In the table below, 13 crystals of three elements are listed together with their maximum zone-centre phonon frequency without LO shift and volume per atom, which were calculated with MACE-MPA-0 using MACE.

| crystal | structure | max. phonon at Γ, no LO shift (cm⁻¹) | volume per atom (Å³) |
|---|---|---|---|
| Ta5CN4 | R-3m | 583.96 | 11.046 |
| HfNbO4 | C2/m | 616.84 | 13.598 |
| Si4GeC3 | P-43m | 585.78 | 12.806 |
| AlRu2Mo | Heusler | 295.18 | 14.286 |
| MgMoO4 | I4_1/amd | 916.27 | 13.092 |
| Pt5Si3Ge2 | C2/m | 357.67 | 16.475 |
| ScNbSi2 | Pmc2_1 | 371.37 | 16.342 |
| ZnAl2O4 | spinel | 720.62 | 9.768 |
| GaIn3Te4 | I422 | 180.86 | 32.529 |
| Ti4NiIr5 | P4/mmm | 297.23 | 14.662 |
| VRe2Sn | Ama2 | 268.12 | 16.053 |
| AlPt2O4 | spinel | 670.39 | 12.163 |
| AlNO4 | P3_221 | 967.98 | 10.274 |

The lowest maximum zone-centre phonon frequency without LO shift is obtained for GaIn3Te4, with 180.86 cm⁻¹, and the highest for AlNO4, with 967.98 cm⁻¹. Crystals with a larger volume per atom mostly have a lower maximum zone-centre phonon frequency without LO shift.

An exception is found in MgMoO4 and Ta5CN4: MgMoO4 has the larger volume per atom of the two (13.092 Å³ against 11.046 Å³), yet its maximum zone-centre phonon frequency without LO shift is higher than that of Ta5CN4 (916.27 cm⁻¹ against 583.96 cm⁻¹). Similarly, the tendency is not reproduced in the comparison of ScNbSi2 with AlRu2Mo. Of the two, ScNbSi2 has the larger volume per atom (16.342 Å³, compared with 14.286 Å³ for AlRu2Mo), while its maximum zone-centre phonon frequency without LO shift (371.37 cm⁻¹) is higher than that of AlRu2Mo (295.18 cm⁻¹). The mean maximum zone-centre phonon frequency without LO shift is 778.42 cm⁻¹ among the 5 crystals that contain oxygen and 367.52 cm⁻¹ among those that do not.